The table below lists the bulk modulus and elastic constant C33 of 8 crystals that contain arsenic, which I calculated with PBE in CP2K.

| crystal | structure | bulk modulus (GPa) | C33 (GPa) |
|---|---|---|---|
| In3Sb2As | I-4m2 | 39.9 | 58 |
| GaInSbAs | R3m | 46.2 | 95 |
| CdGeAs2 | I-42d | 53.0 | 71 |
| CdSiAs2 | I-42d | 58.9 | 78 |
| ScGaAsN | P3m1 | 87.0 | 141 |
| AlB2As3 | I-4m2 | 98.8 | 202 |
| SrAs2O6 | P-31m | 103.4 | 138 |
| CaAs2O6 | P-31m | 108.9 | 136 |

On the whole, crystals with a higher bulk modulus also have a higher elastic constant C33, though the rule is not strict. Compare CaAs2O6 and ScGaAsN. The bulk modulus is 108.9 GPa for CaAs2O6 and 87.0 GPa for ScGaAsN, the elastic constant C33 136 GPa and 141 GPa. Here the crystal with the higher bulk modulus has the lower elastic constant C33, contrary to the trend. I find the highest bulk modulus for CaAs2O6, at 108.9 GPa, and the lowest for In3Sb2As, at 39.9 GPa.